The table lists mean nearest-neighbour distance, estimated Vickers hardness and transverse speed of sound for 12 crystals that contain antimony. I calculated every value with r2SCAN+D3(BJ)-ATM, running the unnamed code.

| crystal | structure | mean nearest-neighbour distance (Å) | estimated Vickers hardness (GPa) | transverse speed of sound (km/s) |
|---|---|---|---|---|
| Al2InSbP2 | P3m1 | 2.43 | 5.7 | 3.08 |
| Al2SbAs | P3m1 | 2.52 | 5.7 | 3.06 |
| Al3Sb2As | P3m1 | 2.56 | 5.3 | 2.91 |
| Al2In2SbAsP2 | Pmm2 | 2.48 | 5.4 | 2.84 |
| Ga2SbAs | P3m1 | 2.51 | 5.8 | 2.65 |
| In4SbP3 | P-43m | 2.60 | 4.6 | 2.45 |
| In4SbAsP2 | Pmm2 | 2.61 | 4.4 | 2.36 |
| GaIn3SbAs3 | Amm2 | 2.60 | 4.3 | 2.26 |
| In2SbP | P-4m2 | 2.65 | 4.1 | 2.25 |
| In4SbAs3 | P-43m | 2.67 | 3.9 | 2.14 |
| In4SbN3 | P-43m | 2.29 | 4.3 | 2.06 |
| InSb | zinc blende | 2.83 | 3.4 | 2.01 |

Where the mean nearest-neighbour distance is larger, the estimated Vickers hardness tends to be lower. Compare Al2SbAs with In4SbN3. The mean nearest-neighbour distance of Al2SbAs is larger (2.52 Å against 2.29 Å), and still its estimated Vickers hardness of 5.7 GPa is higher than that of In4SbN3, which is 4.3 GPa. In the series In4SbN3 2.29 Å, In4SbP3 2.60 Å, In4SbAs3 2.67 Å, only one element changes, moving down its group, and the mean nearest-neighbour distance goes up every time. In terms of mean nearest-neighbour distance, the range runs from 2.29 Å for In4SbN3 up to 2.83 Å for InSb.